**Crystals that contain tungsten: calculated mean nearest-neighbour distance and formation energy**

For 16 crystals that contain tungsten, the table gives the mean nearest-neighbour distance and formation energy as we calculate them with PBEsol, using Quantum ESPRESSO. We add the mean atomic mass from the formula. It is not a result of the calculations.

| crystal | structure | mean nearest-neighbour distance (Å) | mean atomic mass (u) | formation energy (eV/atom) |
|---|---|---|---|---|
| PtIrW6 | P4/mmm | 2.7824 | 186.3 | 0.015 |
| NbReW | Cmme | 2.6993 | 154.3 | -0.055 |
| W5Te8 | C2/m | 2.6861 | 149.2 | 0.137 |
| Nb2W3Mo3 | R-3m | 2.7415 | 128.1 | -0.069 |
| Ta2W2CN3 | Imm2 | 2.1848 | 98.0 | -0.792 |
| W4MoN5 | P-6m2 | 2.1692 | 90.1 | -0.366 |
| AlW4S8 | F-43m | 2.3202 | 78.4 | -0.805 |
| WMoC2 | P3m1 | 1.9681 | 76.0 | 0.448 |
| Ti2WMoSe2S2 | P3m1 | 2.4554 | 74.7 | -0.736 |
| CrWN2 | P6_3/mmc | 2.0843 | 66.0 | -0.591 |
| ZrWMo2N4 | P-3m1 | 2.1678 | 65.4 | -0.784 |
| HfTiW2O8 | Cmmm | 1.9865 | 60.2 | -2.608 |
| TiNbW2O8 | P2/m | 1.9732 | 53.0 | -2.382 |
| WTeO6 | P2_1 | 1.8664 | 50.9 | -1.452 |
| ReWMoO9 | P2/m | 1.8766 | 50.8 | -1.950 |
| WMoTeO9 | P2/m | 1.8959 | 45.9 | -1.608 |

WTeO6 gives the smallest mean nearest-neighbour distance we find in this table, 1.8664 Å, while PtIrW6 gives the largest mean nearest-neighbour distance, 2.7824 Å. The mean nearest-neighbour distance tends to rise with the mean atomic mass: where the mean atomic mass is higher, the mean nearest-neighbour distance is mostly larger too.

W4MoN5 and Ti2WMoSe2S2 go against this tendency. The mean atomic mass of W4MoN5 is higher (90.1 u against 74.7 u), yet its mean nearest-neighbour distance is smaller (2.1692 Å against 2.4554 Å). A close match in mean atomic mass (76.0 u for WMoC2, 74.7 u for Ti2WMoSe2S2) does not carry over to the mean nearest-neighbour distance, which is 1.9681 Å for WMoC2 and 2.4554 Å for Ti2WMoSe2S2.